## Crystals that contain nickel: density of states near the Fermi level, density and volume per atom

The table lists the density of states near the Fermi level, density and volume per atom of 11 crystals that contain nickel, calculated with r2SCAN in the unnamed code. No calculation is needed for the mean atomic mass: the formula gives it.

```
crystal,structure,DOS within 0.2 eV of the Fermi level (states/eV per atom),mean atomic mass (u),density (g/cm³),volume per atom (Å³)
NiAuSn,I4/mmm,0.6,124.79,12.0,17.3
Co2NiPtSi4,Pm,0.2,60.50,8.0,12.5
Ni6Si2Ge,P-6,0.3,53.44,8.0,11.1
NiCu2PtSi4,Pm,0.3,61.65,7.6,13.5
LaNi2SiSn,I4mm,0.7,80.62,7.2,18.5
NbNiSi,half-Heusler,0.9,59.89,6.6,15.0
Al4Ni3Rh,P4/mmm,0.5,48.36,6.6,12.2
TiNi,Cmcm,0.5,53.28,6.5,13.5
HfTi2NiSi4,Pm,0.5,55.66,6.1,15.2
CoNiRuSi6,Imm2,0.3,43.02,5.3,13.4
NiCl,rock salt,0.8,47.07,5.2,15.1
```

Broadly, volume per atom and density of states near the Fermi level rise together, so a larger volume per atom usually means a higher density of states near the Fermi level. NiAuSn goes against this: its volume per atom is larger than that of NbNiSi (17.3 Å³ against 15.0 Å³), yet its density of states near the Fermi level is lower (0.6 states/eV per atom against 0.9 states/eV per atom). The same holds for NiCu2PtSi4 relative to Al4Ni3Rh: with 13.5 Å³ against 12.2 Å³, NiCu2PtSi4 has the larger volume per atom, and its density of states near the Fermi level is nevertheless lower, at 0.3 states/eV per atom against 0.5 states/eV per atom.